Calculated Fermi velocity and density of states near the Fermi level of crystals of space group R3m

We report the Fermi velocity and density of states near the Fermi level of 15 crystals of space group R3m, calculated at the PBE level with Quantum ESPRESSO. The geometries used here come from earlier relaxations with PBEsol.

| crystal | mean Fermi velocity (×10⁵ m/s) | DOS within 0.2 eV of the Fermi level (states/eV per atom) |
|---|---|---|
| HgPbTeSe | 5.99 | 0.27 |
| HfTiCN | 6.69 | 0.30 |
| TaNbCN | 7.74 | 0.30 |
| TaWCN | 6.77 | 0.31 |
| HfNbCN | 6.75 | 0.33 |
| AlTlPN | 5.71 | 0.37 |
| CdPbSbP | 4.39 | 0.39 |
| NbMoCN | 5.25 | 0.39 |
| TaVCN | 4.67 | 0.43 |
| CdGeSbP | 3.91 | 0.53 |
| HfTaC | 4.19 | 0.60 |
| ZrTaC | 4.07 | 0.62 |
| TaNbC | 3.74 | 0.65 |
| TiTaC | 3.61 | 0.67 |
| Ni2AsI | 3.93 | 0.94 |

Crystals with a higher Fermi velocity tend to have a lower density of states near the Fermi level. Compare TaWCN and HgPbTeSe: the Fermi velocity is higher for TaWCN (6.77 ×10⁵ m/s against 5.99 ×10⁵ m/s), while the density of states near the Fermi level of TaWCN is higher (0.31 states/eV per atom against 0.27 states/eV per atom). The 7 crystals that contain nitrogen have a mean Fermi velocity of 6.23 ×10⁵ m/s, compared with 4.23 ×10⁵ m/s for the rest. CdGeSbP and Ni2AsI are close in Fermi velocity (3.91 ×10⁵ m/s, 3.93 ×10⁵ m/s) yet far apart in density of states near the Fermi level (0.53 states/eV per atom, 0.94 states/eV per atom).